Using the unnamed code with r2SCAN+D4, we computed the band gaps of 7 crystals of two elements. The table summarizes the results. Geometries were relaxed with PBE before the runs reported here. Mean atomic mass is set by the formula alone and is not a calculated quantity.

```
crystal         mean atomic mass (u)  band gap (eV)
Ag3Sb (Pmmn)                  111.34            0.0
In2O3 (R-3c)                   55.53            1.5
Ga2O3 (R-3c)                   37.49            3.1
SiO2 (C2)                      20.03            6.4
AlP (wurtzite)                 28.98            2.3
BP (wurtzite)                  20.89            1.2
AgP2 (P2_1/c)                  56.61            0.8
```

On the whole, entries whose band gap is larger show a lower mean atomic mass. Despite a band gap of 3.1 eV, larger than the 1.2 eV of BP, Ga2O3 has a mean atomic mass of 37.49 u, which is higher than the 20.89 u of BP. For the 3 crystals that contain oxygen, the mean band gap is 3.7 eV, compared with 1.1 eV for all other entries. Of all entries, SiO2 has the largest band gap, at 6.4 eV, and Ag3Sb the smallest, at 0.0 eV.